This memo reports density, volume per atom and net spin moment per atom for 7 crystals of space group I4_1/amd. All values come from PBEsol calculations in SIESTA 5.4.2.

| crystal | density (g/cm³) | volume per atom (Å³) | net moment per atom (μB) |
|---|---|---|---|
| Fe2PO5 | 4.186 | 11.0 | 0.000 |
| VO2 | 4.315 | 10.6 | 0.331 |
| MnO2 | 4.716 | 10.2 | 0.999 |
| Fe2PSe5 | 4.815 | 23.2 | 0.000 |
| MnFeO2 | 5.988 | 9.9 | 2.114 |
| MnZnO2 | 6.211 | 10.2 | 1.243 |
| MnCoO2 | 6.403 | 9.5 | 1.693 |

The volume per atom and the net spin moment per atom mostly move in opposite directions across the table. Compare MnFeO2 and MnCoO2. The volume per atom of MnFeO2 is larger, 9.9 Å³ against 9.5 Å³, yet its net spin moment per atom of 2.114 μB is larger than the 1.693 μB of MnCoO2. The 4 crystals that contain manganese have a mean volume per atom of 9.9 Å³, the others 14.9 Å³.